# Point defects in crystals that contain aluminium: maximum atomic spin moment and maximum gap near the Fermi level

Calculations with PBEsol+D3(BJ), carried out in GPAW 26.7.0, yielded the maximum atomic spin moment and maximum gap near the Fermi level of the 15 point defects in crystals that contain aluminium shown in the table. Relaxation of the crystal structures had been carried out with PBEsol before these calculations.

```
crystal,crystal structure,defect,max. spin moment of an atom (μB),max. gap near the Fermi level (eV)
AlCl3,–,"16.7% Se, sheet",0.38,3.55
LaAlO3,Imma,25% Ce,0.92,3.45
LiAlO2,R-3m,"Pb-doped, −0.75% biaxial strain in the (0001) plane, cell of 28 atoms",0.24,3.16
Al2GaN3,Cmc2_1,"C-doped, cell of 36 atoms",0.17,2.81
Al3InO6,R3,"Sn-doped, cell of 40 atoms",0.25,2.78
GaAl3N4,P-43m,"C-doped, cell of 32 atoms",0.16,2.53
Al3GaO6,R3,"Pb-doped, cell of 40 atoms",0.24,2.16
AlGaO3,–,"Hg-doped, sheet, cell of 35 atoms",0.09,1.76
AlGaIn2O6,R3,"Hg-doped, cell of 40 atoms",0.16,1.31
Al2AsP,R3m,"As vacancy, +4.5% biaxial strain in the (0001) plane, cell of 27 atoms",0.05,1.16
AlP,Imm2,"P vacancy, −1% biaxial strain in the (110) plane, cell of 31 atoms",0.08,1.08
AlGaIn2N4,Pc,"In vacancy (site 2 of 2), cell of 31 atoms",0.18,0.56
Al2In2PN3,Pm,"In vacancy (next to 2 N and 2 P), −2.4% biaxial strain in the (001) plane, cell of 31 atoms",0.17,0.45
AlB3P4,P-4m2,"P vacancy (next to 2 B), cell of 31 atoms",0.05,0.44
Al4Ga3As6P,R3m,"As-on-Al antisite (site 1 of 4), cell of 42 atoms",0.00,0.24
```

- In most cases, the maximum atomic spin moment is larger where the maximum gap near the Fermi level is larger.
- The tendency is not followed by Hg-doped AlGaO3 and the In vacancy in AlGaIn2N4. Although the maximum gap near the Fermi level of Hg-doped AlGaO3 is larger (1.76 eV against 0.56 eV), its maximum atomic spin moment is smaller than that of the In vacancy in AlGaIn2N4 (0.09 μB against 0.18 μB).
- C-doped Al2GaN3 and Pb-doped Al3GaO6 constitute a further case that runs counter to the tendency. The maximum gap near the Fermi level is larger for C-doped Al2GaN3, at 2.81 eV versus 2.16 eV, whereas the maximum atomic spin moment is smaller for C-doped Al2GaN3 (0.17 μB) than for Pb-doped Al3GaO6 (0.24 μB).
- The mean maximum gap near the Fermi level is 0.67 eV among the 5 crystals that contain phosphorus and 2.41 eV among the others.